Crystals of space group P2_1/m that contain oxygen compared by effective hole mass, band gap and effective electron mass

Each row of the table belongs to one of 6 crystals of space group P2_1/m that contain oxygen and gives effective hole mass, band gap and effective electron mass, calculated with r2SCAN in the unnamed plane-wave code.

```
crystal   hole mass (mₑ)  band gap (eV)  electron mass (mₑ)
BeAlGaO4           2.625            4.2                 0.4
BeAl2O4            2.325            5.2                 0.4
La2Si2O7           1.876            5.5                 0.9
GeSO3              1.541            3.8                 0.9
MgSnO2             1.259            2.2                 0.6
MgGeO2             1.088            2.8                 0.8
```

- The band gap is largest for La2Si2O7 (5.5 eV) and smallest for MgSnO2 (2.2 eV).
- As a rule, a larger effective hole mass goes with a larger band gap in this table.
- BeAlGaO4 runs against this: its effective hole mass is larger than that of La2Si2O7 (2.625 mₑ against 1.876 mₑ), yet its band gap, 4.2 eV, is smaller than the 5.5 eV of La2Si2O7.